For 8 crystals of three elements, I give the band gaps below. These are calculated values, obtained with revPBE as implemented in PySCF. The geometries come from an earlier relaxation with r2SCAN. Unlike the other columns, the mean atomic mass follows from the formula alone.

| crystal | band gap (eV) | mean atomic mass (u) |
|---|---|---|
| LaScO3 (P3m1) | 3.569 | 46.4 |
| Al3AsP2 (P3m1) | 1.499 | 36.3 |
| Ga3AsP2 (P3m1) | 1.234 | 57.7 |
| In3AsP2 (P3m1) | 0.201 | 80.2 |
| Au4PbBi (F-43m) | 0.000 | 200.7 |
| Li2AuSb (F-43m) | 0.000 | 83.2 |
| TaSbC2 (P6_3mc) | 0.000 | 81.7 |
| SnPb2C (P3m1) | 0.000 | 136.3 |

I see a steady fall of the band gap in the series Al3AsP2 1.499 eV, Ga3AsP2 1.234 eV, In3AsP2 0.201 eV, where one element moves down its group. Where the mean atomic mass is higher, the band gap is usually smaller. LaScO3 and Al3AsP2 do not fit the tendency. With 46.4 u against 36.3 u, LaScO3 has the higher mean atomic mass, while its band gap of 3.569 eV is larger than the 1.499 eV of Al3AsP2.